The bulk modulus, density and mean nearest-neighbour distance of 7 crystals that contain lanthanum were calculated with SevenNet-l3i5 in SevenNet and are tabulated below.

| crystal | structure | bulk modulus (GPa) | density (g/cm³) | mean nearest-neighbour distance (Å) |
|---|---|---|---|---|
| LaYBe2O5 | Cc | 136.61 | 5.43 | 1.79 |
| LaTaSiGeO8 | I-4m2 | 151.48 | 6.02 | 1.80 |
| LaLuNb2O8 | C2 | 121.42 | 6.57 | 1.98 |
| LaYNb2O8 | P2 | 133.63 | 5.60 | 2.01 |
| La2YAlO6 | Pm | 77.76 | 4.72 | 2.05 |
| LaY2H6F3 | R-3m | 96.31 | 3.51 | 2.18 |
| LaH2 | fluorite | 63.99 | 5.18 | 2.45 |

A higher bulk modulus tends to go with a smaller mean nearest-neighbour distance. Although the bulk modulus of LaTaSiGeO8 is higher than that of LaYBe2O5 (151.48 GPa against 136.61 GPa), its mean nearest-neighbour distance is larger (1.80 Å against 1.79 Å). LaH2 has the lowest bulk modulus (63.99 GPa), and LaTaSiGeO8 the highest (151.48 GPa).